Calculations with AM05+U in VASP 6.6.1 supply the volume per atom, density and band gap of the 11 crystals that contain sulfur shown below.

| crystal | volume per atom (Å³) | density (g/cm³) | band gap (eV) |
|---|---|---|---|
| Li3NbS4 (P-43m) | 28.5 | 1.76 | 2.79 |
| MgMnS2 (P-4m2) | 22.6 | 2.63 | 3.17 |
| ScAlCuAgS4 (I-4) | 20.6 | 3.75 | 1.74 |
| Al2CuAgS4 (I-42m) | 19.4 | 3.78 | 1.62 |
| NbAg3S4 (P-43m) | 26.5 | 4.27 | 1.68 |
| ZnS (R3m) | 18.9 | 4.28 | 2.69 |
| MgZn3Se2S2 (P3m1) | 21.5 | 4.28 | 1.96 |
| Zn2CdS3 (P3m1) | 20.6 | 4.57 | 1.77 |
| Zn2Cd2SeS3 (P3m1) | 22.6 | 4.88 | 1.44 |
| Zn2Pb2SeS3 (P3m1) | 26.1 | 5.73 | 0.70 |
| Zn3HgSe2S2 (P3m1) | 22.1 | 5.81 | 0.94 |

A tendency is apparent: the density is mostly lower in those crystals where the band gap is larger. An exception is found in ZnS and ScAlCuAgS4. The band gap of ZnS is larger (2.69 eV against 1.74 eV), but its density, at 4.28 g/cm³, is higher than that of ScAlCuAgS4, at 3.75 g/cm³. Of the crystals in the table, MgMnS2 has the largest band gap, at 3.17 eV, and Zn2Pb2SeS3 the smallest, at 0.70 eV. The 4 crystals that contain selenium have a mean band gap of 1.26 eV, while the remaining crystals have a mean of 2.21 eV.